## The mean nearest-neighbour distance and surface energy of films that contain molybdenum

The values in the table are the mean nearest-neighbour distance and surface energy of 12 films that contain molybdenum, each calculated with PET-OMat-S in UPET 0.3.1.

\begin{tabular}{lrrrr}
\hline
crystal & crystal structure & film & mean nearest-neighbour distance (Å) & surface energy (J/m²) \\
\hline
MoGe2(101) & I4/mmm & 15.5 Å & 2.670 & 1.4 \\
TiMo(110) & CsCl type & 11.1 Å & 2.664 & 1.9 \\
PdPt3Mo2(110) & Pmm2 & 9.0 Å & 2.627 & 1.8 \\
Al4RuMo(100) & Cmmm & 4.5 Å & 2.604 & 1.6 \\
WMoSi2Ge2(110) & C2/m & 9.0 Å & 2.595 & 1.7 \\
RuMo(11-20) & R-3m & 5.5 Å & 2.578 & 2.4 \\
WMoSi4(100) & C2/m & 15.6 Å & 2.574 & 2.2 \\
VMoGe4(010) & P2\_1/m & 6.9 Å & 2.569 & 1.5 \\
WMo(110) & Cmme & 5.1 Å & 2.501 & 3.0 \\
Co2NiMo2(110) & I4/mmm & 7.4 Å & 2.429 & 2.6 \\
HfMoC(11-20) & P3m1 & 6.3 Å & 2.087 & 2.6 \\
Co2MoB4(001) & Immm & 18.5 Å & 1.935 & 2.3 \\
\hline
\end{tabular}

Broadly, the crystals with the higher surface energies were those with the smaller mean nearest-neighbour distances. Not every pair followed this tendency. TiMo(110) had the higher surface energy (1.9 J/m² against 1.5 J/m² for VMoGe4(010)), yet its mean nearest-neighbour distance was larger: 2.664 Å against 2.569 Å.